# Mean nearest-neighbour distance, density of states near the Fermi level and Fermi velocity computed for crystals with the antifluorite structure

Calculations with SCAN in VASP give the mean nearest-neighbour distance, density of states near the Fermi level and Fermi velocity of the 8 crystals with the antifluorite structure shown in the table.

| crystal | mean nearest-neighbour distance (Å) | DOS within 0.2 eV of the Fermi level (states/eV per atom) | mean Fermi velocity (×10⁵ m/s) |
|---|---|---|---|
| Mg2Pt | 2.6743 | 0.275 | 9.972 |
| In2Pt | 2.7465 | 0.359 | 11.793 |
| Al2Pt | 2.5389 | 0.372 | 10.361 |
| Al2Ir | 2.5188 | 0.393 | 8.909 |
| Al2Co | 2.4160 | 0.584 | 6.029 |
| Hf2Co | 2.6315 | 0.704 | 4.161 |
| Ta2Co | 2.5416 | 0.777 | 3.888 |
| V2Co | 2.3775 | 1.554 | 2.576 |

The Fermi velocity ranges from 2.576 ×10⁵ m/s for V2Co to 11.793 ×10⁵ m/s for In2Pt. In general, the higher the density of states near the Fermi level, the lower the Fermi velocity, although the trend is not strict. The trend does not hold for every pair. In2Pt has the higher density of states near the Fermi level (0.359 states/eV per atom against 0.275 states/eV per atom), yet its Fermi velocity is higher than that of Mg2Pt (11.793 ×10⁵ m/s against 9.972 ×10⁵ m/s).